# Formation energy and volume per atom computed for a set of crystals that contain rhenium

Below are calculated formation energy and volume per atom for 16 crystals that contain rhenium. The method throughout is optB88-vdW, and the code is CP2K.

```
crystal            formation energy (eV/atom)  volume per atom (Å³)
ReTe2 (P6_3/mmc)                         0.24                27.814
Re4Te7S (Cm)                             0.13                25.519
Re2TeSe3 (P3m1)                          0.06                22.733
ReMoTe4 (Cm)                             0.05                27.274
Ta2ReW3 (Cmm2)                          -0.05                16.499
ReMo3Te8 (Pmm2)                         -0.05                27.156
ReTeS (R3m)                             -0.07                21.600
Re2W2TeSe7 (Pm)                         -0.25                21.983
Re3SnSe2S6 (Pm)                         -0.34                20.313
ReMoSe4 (Cm)                            -0.37                21.317
TaReTe2S2 (P3m1)                        -0.42                22.883
NbRe3Se3S5 (P3m1)                       -0.51                19.841
Ta2NbReSe8 (P3m1)                       -0.66                22.627
ReWMo2S8 (Imm2)                         -0.95                18.167
TaV2ReS8 (P2/m)                         -0.99                18.457
TiReMo2S8 (Imm2)                        -1.14                18.228
```

Where the volume per atom is larger, the formation energy is usually higher too. Take Ta2NbReSe8 (volume per atom 22.627 Å³, formation energy -0.66 eV/atom) and Ta2ReW3 (volume per atom 16.499 Å³, formation energy -0.05 eV/atom). The first has the larger volume per atom, but its formation energy is lower, which goes against the trend. TaReTe2S2 and ReTeS likewise do not follow the tendency. Although TaReTe2S2 has the larger volume per atom of the two (22.883 Å³ versus 21.600 Å³), TaReTe2S2 has a lower formation energy, with -0.42 eV/atom versus -0.07 eV/atom for ReTeS.